**Calculated Poisson's ratio, volume per atom, Young's modulus and Debye temperature for a set of crystals that contain rhodium**

For 6 crystals that contain rhodium, the Poisson's ratio, volume per atom, Young's modulus and Debye temperature were computed with MACE-MPA-0 in MACE. The table shows them.

| crystal | Poisson's ratio | volume per atom (Å³) | Young's modulus (GPa) | elastic Debye temperature (K) |
|---|---|---|---|---|
| Li4CdRh2Pb (R3m) | 0.3574 | 16.3 | 53 | 219 |
| AlCu6Rh (P-6m2) | 0.3626 | 12.6 | 118 | 327 |
| EuRh2SiAs (Cmcm) | 0.2702 | 18.0 | 121 | 299 |
| Hf3Rh3Si2Ge (P-6) | 0.3089 | 16.1 | 217 | 360 |
| Al3Rh2Ir (P-3m1) | 0.2933 | 13.6 | 272 | 457 |
| CoRh (P4/nmm) | 0.2871 | 12.8 | 298 | 471 |

CoRh has the highest Debye temperature in the table (471 K). The lowest Debye temperature belongs to Li4CdRh2Pb (219 K). There is a tendency for the Debye temperature to be higher in crystals whose Young's modulus is higher. EuRh2SiAs and AlCu6Rh go against this. The Young's modulus of EuRh2SiAs is higher (121 GPa against 118 GPa), but its Debye temperature is lower (299 K against 327 K).